## Crystals with the rock-salt structure and their calculated shortest interatomic distance, density and band gap

The following table gives calculated values of shortest interatomic distance, density and band gap for 10 crystals with the rock-salt structure. The calculations were carried out in the unnamed plane-wave code at the PBE level. The column giving the mean atomic mass is determined by the formula of each crystal rather than by the calculations.

\begin{tabular}{lrrrr}
\hline
crystal & shortest distance (Å) & density (g/cm³) & mean atomic mass (u) & band gap (eV) \\
\hline
LiH & 2.004 & 0.82 & 3.97 & 3.0 \\
LiCl & 2.575 & 2.06 & 21.20 & 6.3 \\
LiF & 2.034 & 2.56 & 12.97 & 8.8 \\
NaF & 2.351 & 2.68 & 20.99 & 6.1 \\
LiBr & 2.756 & 3.45 & 43.42 & 4.9 \\
LiI & 3.010 & 4.08 & 66.92 & 4.2 \\
GaAs & 2.697 & 6.12 & 72.32 & 0.0 \\
VN & 2.059 & 6.18 & 32.47 & 0.0 \\
AgBr & 2.920 & 6.26 & 93.89 & 0.7 \\
CdTe & 3.063 & 6.94 & 120.00 & 0.0 \\
\hline
\end{tabular}

- As a rule, though not without exceptions, the crystals with a higher mean atomic mass are also those with a larger shortest interatomic distance.
- An exception to the trend appears when GaAs is compared with LiBr. The mean atomic mass of GaAs, 72.32 u, is higher than that of LiBr, 43.42 u, and still its shortest interatomic distance is smaller, 2.697 Å against 2.756 Å.
- In LiF 2.034 Å, LiCl 2.575 Å, LiBr 2.756 Å, LiI 3.010 Å, where only one element changes from one member of its group to the next, the shortest interatomic distance becomes larger step by step.